### Computed defect formation energy, density of states near the Fermi level, maximum shift of a host atom and outward shift of the neighbours of titanium vacancies

Listed: 10 titanium vacancies, with their defect formation energy, density of states near the Fermi level, maximum shift of a host atom and outward shift of the neighbours from PBEsol calculations in VASP.

\begin{tabular}{lrrrrrr}
\hline
crystal & crystal structure & defect & defect formation energy (eV) & DOS within 0.4 eV of the Fermi level (states/eV per atom) & max. shift of a host atom (Å) & mean outward shift of neighbours (Å) \\
\hline
TiN & NiAs type & Ti vacancy, cell of 47 atoms & 1.1 & 0.36 & 0.1 & 0.1 \\
Ti3CN2 & P-3m1 & Ti vacancy (next to 6 N), cell of 23 atoms & 4.5 & 0.24 & 0.1 & 0.1 \\
TiNiSi4 & R-3m & Ti vacancy, cell of 23 atoms & 2.7 & 0.33 & 0.1 & -0.1 \\
ZrTiSi2 & P2\_1/m & Ti vacancy, cell of 31 atoms & 3.5 & 0.45 & 0.1 & -0.1 \\
HfTiCN & R3m & Ti vacancy, cell of 27 atoms & 6.0 & 0.20 & 0.1 & 0.1 \\
HfTiSi4 & Amm2 & Ti vacancy, cell of 29 atoms & 2.8 & 0.25 & 0.2 & -0.1 \\
TiTaSi4 & Amm2 & Ti vacancy, cell of 29 atoms & 2.0 & 0.32 & 0.2 & -0.1 \\
Ti3Sb & Pm-3n & Ti vacancy, cell of 31 atoms & 1.5 & 1.40 & 0.2 & 0.0 \\
TiIrSi2 & P2\_1/m & Ti vacancy, cell of 31 atoms & 1.3 & 0.52 & 0.3 & -0.1 \\
TiPdSi2 & Pmn2\_1 & Ti vacancy, cell of 31 atoms & 1.9 & 0.44 & 0.4 & -0.1 \\
\hline
\end{tabular}

Density of states near the Fermi level: maximum 1.40 states/eV per atom (the Ti vacancy in Ti3Sb), minimum 0.20 states/eV per atom (the Ti vacancy in HfTiCN). Crystals with a higher density of states near the Fermi level mostly have a lower defect formation energy. Counterexample: the Ti vacancy in ZrTiSi2 and the Ti vacancy in TiTaSi4. Density of states near the Fermi level: 0.45 states/eV per atom and 0.32 states/eV per atom. Defect formation energy: 3.5 eV and 2.0 eV. So the Ti vacancy in ZrTiSi2 has the higher density of states near the Fermi level and yet the higher defect formation energy.